### Crystals of space group P4/mmm that contain aluminium: c-axis product of resistivity and mean free path and lattice parameter a

I calculated the c-axis product of resistivity and mean free path and lattice parameter a of 14 crystals of space group P4/mmm that contain aluminium with PBE, using GPAW 26.7.0, and the table lists the results. The mean atomic mass in the table is not a result of the calculations. It follows directly from the formula.

| crystal | c-axis product of resistivity and mean free path (×10⁻¹⁶ Ω m²) | a (Å) | mean atomic mass (u) |
|---|---|---|---|
| Al3Co | 9.364 | 2.7563 | 35.0 |
| TiAl2Mo | 10.133 | 2.7625 | 49.4 |
| TiAl2W | 10.226 | 2.7634 | 71.4 |
| AlCu | 6.416 | 2.8219 | 45.3 |
| TiAl | 10.413 | 2.8262 | 37.4 |
| TiNbAl2 | 11.300 | 2.8355 | 48.7 |
| TiTaAl2 | 10.816 | 2.8363 | 70.7 |
| Ti2AlAg | 16.854 | 2.8632 | 57.6 |
| Al3Ag | 10.352 | 2.8898 | 47.2 |
| Ti2AlRu | 15.678 | 3.1583 | 55.9 |
| AlCuMo2 | 12.880 | 3.7150 | 70.6 |
| Ti2AlCu | 18.369 | 3.8973 | 46.6 |
| AlCuPt2 | 16.459 | 4.0014 | 120.2 |
| Al2Ir | 16.078 | 4.2901 | 82.1 |

The c-axis product of resistivity and mean free path ranges from 6.416 ×10⁻¹⁶ Ω m² for AlCu to 18.369 ×10⁻¹⁶ Ω m² for Ti2AlCu. A larger c-axis product of resistivity and mean free path mostly goes with a larger lattice parameter a in this table. TiNbAl2 has a larger c-axis product of resistivity and mean free path than Al3Ag (11.300 ×10⁻¹⁶ Ω m² against 10.352 ×10⁻¹⁶ Ω m²), yet its lattice parameter a is smaller: 2.8355 Å against 2.8898 Å. Likewise, Ti2AlAg runs against the tendency when set beside AlCuMo2: its c-axis product of resistivity and mean free path is larger (16.854 ×10⁻¹⁶ Ω m² against 12.880 ×10⁻¹⁶ Ω m²), while its lattice parameter a is smaller (2.8632 Å against 3.7150 Å).